The surface energy and maximum atomic spin moment given below were computed for 13 films with (110) faces at the PBE level, with Quantum ESPRESSO used for all runs.

```
crystal        crystal structure   film  surface energy (J/m²)  max. spin moment of an atom (μB)
NiCu(110)              CsCl type  4.0 Å                  1.665                              0.48
Ni2CuIr(110)                Pmmm  8.5 Å                  1.871                              0.54
MgTiCu2(110)              P4/mmm  6.6 Å                  1.369                              0.62
NiAg2Pd(110)                Pmmm  6.9 Å                  1.008                              0.73
VCo2Si(110)              Heusler  8.0 Å                  1.863                              0.95
VPtSi(110)          half-Heusler  6.2 Å                  1.730                              1.40
VCrO4(110)                  Cmcm  9.3 Å                  1.318                              1.94
LiCoO2(110)               P4/mmm  6.3 Å                  0.289                              2.19
FeCo(110)              CsCl type  4.0 Å                  2.248                              2.87
FeCo2Ge(110)             Heusler  6.1 Å                  1.671                              2.91
Mn2ZnAl(110)              P4/mmm  3.9 Å                  1.679                              3.44
MnCo2Au(110)                Pmm2  8.6 Å                  1.458                              3.69
MnCoNiPd(110)               Pmm2  4.3 Å                  1.632                              3.72
```

No clear relation between surface energy and maximum atomic spin moment is seen in this table.